Calculations with QSGW in VASP were carried out for 10 crystals of four elements, and the resulting minimum direct gaps are tabulated below. The calculations were performed on structures previously relaxed with HSE06. The column of mean atomic masses was derived from the formulas, not from the calculations.

| crystal | structure | mean atomic mass (u) | minimum direct gap (eV) |
|---|---|---|---|
| CaZrAl2O6 | R32 | 28.1 | 6.778 |
| Ba2BiSbO6 | R-3 | 70.1 | 4.970 |
| Ba2HfTiO6 | P4/mmm | 59.7 | 4.167 |
| SrZrAl2O6 | R32 | 32.9 | 6.436 |
| KMg4As2P | P4/mmm | 39.6 | 2.300 |
| BaHfAl2O6 | R32 | 46.6 | 5.607 |
| BaZrAl2O6 | R32 | 37.9 | 5.899 |
| ZrAl2PbO6 | R32 | 44.8 | 5.158 |
| Ba2TiSnO6 | Fm-3m | 53.7 | 5.849 |
| GaInAsP | Pmm2 | 72.6 | 1.474 |

Of the crystals listed, CaZrAl2O6 has the largest minimum direct gap (6.778 eV), while GaInAsP has the smallest minimum direct gap (1.474 eV). A tendency can be seen in the table: where the minimum direct gap is larger, the mean atomic mass is usually lower. Exceptions do occur. For Ba2TiSnO6, a minimum direct gap of 5.849 eV is found together with a mean atomic mass of 53.7 u, and for KMg4As2P, a minimum direct gap of 2.300 eV together with a mean atomic mass of 39.6 u. Thus Ba2TiSnO6 has the larger minimum direct gap, but its mean atomic mass is higher. If one element is taken down its group as in CaZrAl2O6 6.778 eV, SrZrAl2O6 6.436 eV, BaZrAl2O6 5.899 eV, each step is accompanied by a fall in minimum direct gap. Averaged over the 5 crystals that contain aluminium, the minimum direct gap comes to 5.976 eV, against 3.752 eV for the crystals that do not.